Let me start with what is in the table: 9 point defects in crystals that contain platinum and their density of states near the Fermi level and distance to the site's neighbours, each value from a SIESTA calculation with PBE.

```
crystal     crystal structure                                           defect  DOS within 0.4 eV of the Fermi level (states/eV per atom)  mean distance to neighbours (Å)
Al4Ni3Pt               P4/mmm                                         8.33% Ag                                                       0.40                             2.59
NiPt4Si5                 P3m1                                         6.67% Al                                                       0.37                             2.60
Ni7Pt                    C2/m                                         14.3% Pd                                                       1.49                             2.60
Pt2SiGe                    Pm                                         12.5% Al                                                       0.27                             2.71
Cu3PtSn4                 P2/m                                         16.7% Zn                                                       0.39                             2.77
Li4Ga2PdPt                R3m                       Ge-doped, cell of 32 atoms                                                       0.33                             2.62
PdPt3Si4                   Pm  8.33% Ni, +1% biaxial strain in the (010) plane                                                       0.27                             2.62
La2AuPt                  Amm2                                         8.33% Sr                                                       0.78                             3.23
PtIrSiGe                   Pm                                           25% Al                                                       0.25                             2.67
```

If we look down the distance to the site's neighbours column, La2AuPt with 8.33% Sr has the largest distance to the site's neighbours, 3.23 Å, while Al4Ni3Pt with 8.33% Ag has the smallest distance to the site's neighbours, 2.59 Å. There is no obvious connection in this table between the distance to the site's neighbours of a crystal and its density of states near the Fermi level.